## The surface energy and mean nearest-neighbour distance of films that contain aluminium

The 10 films that contain aluminium in the following table are characterised by their surface energy and mean nearest-neighbour distance, each value being the result of a calculation with MEAM in LAMMPS 22 Jul 2025.

| crystal | crystal structure | film | surface energy (J/m²) | mean nearest-neighbour distance (Å) |
|---|---|---|---|---|
| Al4Ni(110) | I4/m | 8.6 Å | 1.25 | 2.4868 |
| Al2Pt(111) | antifluorite | 17.0 Å | 0.56 | 2.5577 |
| AlFe(110) | CsCl type | 4.1 Å | 1.55 | 2.5705 |
| AlCo(110) | CsCl type | 4.0 Å | 1.53 | 2.4184 |
| AlNi3(311) | Cu3Au type | 5.3 Å | 2.08 | 2.4638 |
| Al6Co(010) | Immm | 7.5 Å | 1.07 | 2.5538 |
| AlNi(110) | CsCl type | 16.4 Å | 1.65 | 2.4905 |
| TiAl2(010) | Cmmm | 12.2 Å | 1.93 | 2.8396 |
| AlN(110) | rock salt | 10.1 Å | 2.70 | 1.9998 |
| AlPt(110) | CsCl type | 19.7 Å | 1.85 | 2.6230 |

The largest mean nearest-neighbour distance in the table belongs to TiAl2(010) and the smallest to AlN(110), the two values being 2.8396 Å and 1.9998 Å. The mean nearest-neighbour distance and the surface energy of these crystals do not appear to be related in any clear way. Al2Pt(111) and AlFe(110) have nearly the same mean nearest-neighbour distance, 2.5577 Å and 2.5705 Å, but their surface energies differ clearly, at 0.56 J/m² and 1.55 J/m².